# Crystals of space group P-6m2: density and Fermi velocity

For 13 crystals of space group P-6m2, density and Fermi velocity were calculated with WC, using SIESTA.

| crystal | density (g/cm³) | mean Fermi velocity (×10⁵ m/s) |
|---|---|---|
| Ni2AsBr | 7.30 | 3.66 |
| NbRuCN | 7.60 | 3.80 |
| NiRu3 | 11.69 | 4.17 |
| NbVCN | 6.10 | 4.51 |
| HfTaN2 | 14.68 | 5.00 |
| NbWCN | 10.28 | 5.00 |
| HfNbCN | 9.26 | 6.08 |
| ZrWN2 | 9.92 | 6.44 |
| SnSbF | 7.02 | 6.90 |
| SnBiF | 8.83 | 6.96 |
| SnPF | 5.70 | 7.36 |
| Cu3Au | 12.13 | 10.57 |
| Ag3Au | 12.70 | 13.19 |

Sorting by the Fermi velocity leaves the density without a clear pattern. HfTaN2 has the highest density in the table, 14.68 g/cm³, and SnPF the lowest, 5.70 g/cm³. Among the 3 crystals that contain fluorine, the mean density is 7.18 g/cm³. Among the others it is 10.17 g/cm³.